Fermi velocity and maximum atomic spin moment in a set of crystals of three elements

We calculated the Fermi velocity and maximum atomic spin moment of 9 crystals of three elements with TM in VASP, and the table collects the results.

```
crystal,structure,mean Fermi velocity (×10⁵ m/s),max. spin moment of an atom (μB)
MnAlCu2,Heusler,7.66,3.438
MnAlNi2,Heusler,4.22,3.398
Fe2PtSn,F-43m,5.73,2.902
Fe2RuSn,F-43m,3.21,2.836
Fe2NiSn,F-43m,4.61,2.755
Fe2CoSn,F-43m,3.24,2.707
MnAlCo2,Heusler,1.65,2.608
NbCo2Pt,Heusler,2.38,1.394
NbAlCo2,Heusler,3.94,1.062
```

Of all entries, MnAlCu2 has the highest Fermi velocity (7.66 ×10⁵ m/s) and MnAlCo2 has the lowest (1.65 ×10⁵ m/s). A higher Fermi velocity tends to go with a larger maximum atomic spin moment in this table. The tendency does not hold for NbAlCo2 and Fe2RuSn. Although NbAlCo2 has the higher Fermi velocity, 3.94 ×10⁵ m/s compared with 3.21 ×10⁵ m/s, its maximum atomic spin moment of 1.062 μB is smaller than the 2.836 μB of Fe2RuSn. A mean Fermi velocity of 2.80 ×10⁵ m/s holds for the 4 crystals that contain cobalt, against 5.09 ×10⁵ m/s for the rest.